Using PBEsol in VASP 6.6.1, the density and minimum direct gap were calculated for 9 crystals that contain scandium, and these values make up the table below.

```
crystal             density (g/cm³)  minimum direct gap (eV)
ScIn2BiO6 (P-3m1)              6.87                     2.08
K2ScCuI6 (Fm-3m)               4.36                     1.70
ScTaO4 (P-4m2)                 7.70                     2.90
ScAlAsP (Pmm2)                 3.07                     1.25
Y2Sc3GaN6 (R3)                 4.58                     1.85
CaScPbBiO6 (F-43m)             7.17                     2.22
ScInC3N6 (Cm)                  3.78                     1.85
NaScTi2O6 (Fm-3m)              3.92                     1.19
Sc2Sn2O7 (C2/m)                4.61                     2.92
```

At 2.92 eV, the minimum direct gap of Sc2Sn2O7 is the largest in the table, whereas NaScTi2O6 has the smallest minimum direct gap, with 1.19 eV. There is a tendency in the table for a larger minimum direct gap to go together with a higher density, even if not every crystal fits it. Not all crystals fit this pattern, as the case of Sc2Sn2O7 and CaScPbBiO6 shows: the minimum direct gap of Sc2Sn2O7 is larger (2.92 eV against 2.22 eV), while its density is lower (4.61 g/cm³ against 7.17 g/cm³).